# Crystals that contain nitrogen and their formation energy and mean nearest-neighbour distance

For 16 crystals that contain nitrogen, we calculated the formation energy and mean nearest-neighbour distance with PBE as implemented in VASP 6.6.1. The calculations do not provide the mean atomic mass. It is obtained from the formula of each crystal.

| crystal | mean atomic mass (u) | formation energy (eV/atom) | mean nearest-neighbour distance (Å) |
|---|---|---|---|
| Ti4MoCN4 (R3m) | 35.5 | −1.3361 | 2.1207 |
| Cr4MoN5 (R-3m) | 37.4 | −0.3316 | 2.0787 |
| HgSnAsN (P3m1) | 102.1 | 0.4949 | 2.2953 |
| BiSbN2Cl2 (Cmmm) | 71.6 | 0.2590 | 2.3545 |
| GaInN2 (I-42d) | 53.1 | −0.1581 | 2.0306 |
| Sc4AlIn2N7 (Imm2) | 38.2 | −1.0863 | 2.2124 |
| Nb2V4N3 (C2/m) | 48.0 | −0.9309 | 2.0320 |
| Ca2NF (P-3m1) | 28.3 | −1.9438 | 2.4632 |
| Al2Ga2AsP2N (Cm) | 43.0 | −0.4931 | 2.1390 |
| ScHfN2F (P-6m2) | 54.1 | −1.5979 | 2.0861 |
| GaBSbN3 (P3m1) | 40.7 | 0.2216 | 1.8088 |
| V2N (R-3m) | 38.6 | −0.8433 | 1.9971 |
| Hf4Mo3C3N4 (I4mm) | 78.1 | −0.7799 | 2.1693 |
| Si2GeSnN4 (I-4) | 37.9 | −0.2185 | 1.9385 |
| TiTa2CN2 (Amm2) | 75.0 | −0.9015 | 2.0871 |
| VWN2 (P6_3/mmc) | 65.7 | −0.7108 | 2.1051 |

Across the table, the mean nearest-neighbour distance spans from 1.8088 Å for GaBSbN3 up to 2.4632 Å for Ca2NF. No consistent trend connects the mean nearest-neighbour distance with the mean atomic mass in this table. With mean nearest-neighbour distance values of 2.0787 Å and 2.0871 Å, Cr4MoN5 and TiTa2CN2 are close in mean nearest-neighbour distance. Their mean atomic mass values, 37.4 u and 75.0 u, are clearly apart.